Calculations with MACE-MPA-0 in MACE were carried out for 14 cadmium interstitials. The table lists the resulting maximum shift of a host atom and defect formation energy.

| crystal | crystal structure | defect | max. shift of a host atom (Å) | defect formation energy (eV) |
|---|---|---|---|---|
| ZnIn4CdO8 | F-43m | Cd interstitial, cell of 29 atoms | 1.69 | 2.756 |
| Mg3CdTe4 | P-43m | Cd interstitial, cell of 33 atoms | 0.19 | 1.772 |
| MgZnCdO3 | Cm | Cd interstitial, cell of 37 atoms | 1.19 | 2.608 |
| CdS | wurtzite | Cd interstitial, cell of 37 atoms | 0.18 | 1.831 |
| ScCd3 | P6_3/mmc | Cd interstitial, cell of 25 atoms | 2.10 | 1.962 |
| Cd5Hg2Te6Se | Imm2 | Cd interstitial, cell of 29 atoms | 1.51 | 1.054 |
| Zn4Cd3HgSe8 | R3m | Cd interstitial, cell of 33 atoms | 2.57 | 1.413 |
| Cd2TeSe | P-4m2 | Cd interstitial, cell of 33 atoms | 0.22 | 1.452 |
| Hf2CdAg | P4mm | Cd interstitial, −1.5% biaxial strain in the (001) plane, cell of 33 atoms | 1.23 | 2.894 |
| CdTe | wurtzite | Cd interstitial, cell of 37 atoms | 0.12 | 1.264 |
| Cd3SeS2 | P3m1 | Cd interstitial, cell of 25 atoms | 0.29 | 1.904 |
| Al2CdSe4 | spinel | Cd interstitial, cell of 29 atoms | 1.86 | 1.770 |
| Cd2SnO4 | Imma | Cd interstitial, cell of 29 atoms | 2.07 | 1.722 |
| ZnCd3S4 | P-43m | Cd interstitial, cell of 33 atoms | 0.15 | 2.383 |

The data showed no consistent trend between the maximum shift of a host atom and the defect formation energy. The 3 crystals that contain sulfur had a mean maximum shift of a host atom of 0.21 Å, the others one of 1.34 Å. The maximum shift of a host atom ranged from 0.12 Å for the Cd interstitial in CdTe to 2.57 Å for the Cd interstitial in Zn4Cd3HgSe8.

The energies listed were for neutral defects, referenced to the pure elements as the source and sink of atoms.